## Table of electron affinity and ionisation energy for sheets that contain phosphorus

For 10 sheets that contain phosphorus, the electron affinity and ionisation energy were calculated with PBE+D3(BJ), using VASP 6.6.1, and the results are collected in the table.

| crystal | form | electron affinity (eV) | ionisation energy (eV) |
|---|---|---|---|
| AsP | 3 layers | 4.237 | 4.32 |
| LiPH2O2 | 2 layers | 0.905 | 6.24 |
| SiP | 2 layers | 3.999 | 5.45 |
| Pd3P2S8 | 2 layers | 4.685 | 6.25 |
| VAgP2Se6 | single layer | 4.962 | 5.02 |
| SiGe5P6 | single layer | 3.977 | 5.64 |
| AsPS3 | 4 layers | 3.908 | 5.63 |
| GeP | 2 layers | 4.195 | 4.91 |
| ScAgP2S6 | single layer | 4.097 | 6.08 |
| InCuP2Se6 | 2 layers | 4.838 | 5.65 |

The highest ionisation energy in this set belongs to Pd3P2S8 (6.25 eV) and the lowest to AsP (4.32 eV). Sorting by electron affinity does not put the ionisation energy values into any recognisable order. The 3 crystals that contain sulfur have a mean ionisation energy of 5.99 eV, the others one of 5.32 eV.